Crystals that contain oxygen: formation energy, effective electron mass and volume per atom

Here are 12 crystals that contain oxygen. The formation energy, effective electron mass and volume per atom in each row come from r2SCAN calculations run in VASP 6.6.1.

```
crystal,structure,formation energy (eV/atom),electron mass (mₑ),volume per atom (Å³)
CdWPb2O6,Imm2,-1.7423,1.814,14.965
ZrO2,P2_1/c,-3.8036,1.538,11.820
Zr4HfO10,R-3m,-3.7671,0.932,10.926
NiWPb2O6,I4/m,-1.7278,0.906,12.544
HfSiO4,P6_3mc,-3.3105,0.644,22.846
LiBiO3,R3c,-1.3654,0.491,11.684
Si2N2O,Imm2,-1.8411,0.484,11.969
SrSnO3,I4/mcm,-2.5426,0.300,13.318
ZrHfPb2O6,Fm-3m,-2.7687,0.287,14.192
Cd2SiGeO6,P2_1/c,-1.8589,0.251,9.772
AlIn3O6,R32,-2.1865,0.237,11.642
Mg2Cd3O5,Imm2,-1.8468,0.227,14.342
```

No clear link between the volume per atom and the effective electron mass shows up in these rows. The volume per atom of ZrO2 is 11.820 Å³, that of LiBiO3 11.684 Å³, close to each other. Yet the effective electron mass is 1.538 mₑ for ZrO2 and 0.491 mₑ for LiBiO3. Mean volume per atom: 15.988 Å³ for the 3 crystals that contain hafnium, 12.451 Å³ for all others.